Net spin moment per atom and volume per atom of crystals of space group P2/c

This brief collects calculated values of net spin moment per atom and volume per atom for 9 crystals of space group P2/c. All calculations were done with PBE+U in VASP.

| crystal | net moment per atom (μB) | volume per atom (Å³) |
|---|---|---|
| MnMoO4 | 0.000 | 11.89 |
| RbV2SbO7 | 0.182 | 14.33 |
| RbVMn2O7 | 0.545 | 12.61 |
| MnReO4 | 0.000 | 11.88 |
| CsV2MnO7 | 0.364 | 14.25 |
| VAlW2O8 | 0.000 | 10.92 |
| Cr4PbO9 | 0.714 | 10.86 |
| Li2Mn3AlO8 | 0.714 | 10.09 |
| Cs2VFeF8 | 0.250 | 17.54 |

Knowing the net spin moment per atom of a crystal here says little about its volume per atom.